For 17 films with (010) faces, the surface energy and mean nearest-neighbour distance were calculated in MACE with MACE-MPA-0, and the table collects the results.

| crystal | crystal structure | film | surface energy (J/m²) | mean nearest-neighbour distance (Å) |
|---|---|---|---|---|
| Na2Te(010) | Pnma | 7.2 Å | 0.34 | 3.019 |
| TiW(010) | Cmmm | 9.0 Å | 2.22 | 2.710 |
| Al2GaSb3(010) | Imm2 | 6.6 Å | 0.50 | 2.657 |
| Hf3CoPd2Ge3(010) | Amm2 | 5.9 Å | 1.98 | 2.599 |
| PdPtSi2(010) | Pmc2_1 | 17.8 Å | 1.75 | 2.422 |
| CoNi2Pd(010) | C2/m | 3.9 Å | 2.04 | 2.405 |
| Al3AsP2(010) | Imm2 | 17.6 Å | 0.87 | 2.371 |
| FeMoP(010) | Pnma | 7.3 Å | 2.55 | 2.312 |
| CoPtSi2(010) | Pmc2_1 | 11.8 Å | 1.89 | 2.277 |
| Sc3InN4(010) | C2/m | 8.0 Å | 2.25 | 2.153 |
| ZrHfO4(010) | Pc | 5.0 Å | 1.30 | 2.025 |
| TeO2(010) | P2_12_12_1 | 7.7 Å | 0.31 | 1.887 |
| TaNbO5(010) | P2_1/m | 7.7 Å | 0.60 | 1.880 |
| Al2O3(010) | Pbcn | 4.8 Å | 1.81 | 1.820 |
| Sc2TiSiO7(010) | Cm | 8.8 Å | 1.27 | 1.788 |
| SiGe2C3(010) | Cm | 8.0 Å | 0.92 | 1.726 |
| AlBN2(010) | Pmc2_1 | 10.0 Å | 2.26 | 1.650 |

The values showed no evident connection between mean nearest-neighbour distance and surface energy. TiW(010) and Al2GaSb3(010) had nearly the same mean nearest-neighbour distance, 2.710 Å and 2.657 Å, but clearly different surface energy: 2.22 J/m² against 0.50 J/m². For mean nearest-neighbour distance, the extremes were Na2Te(010) at 3.019 Å and AlBN2(010) at 1.650 Å.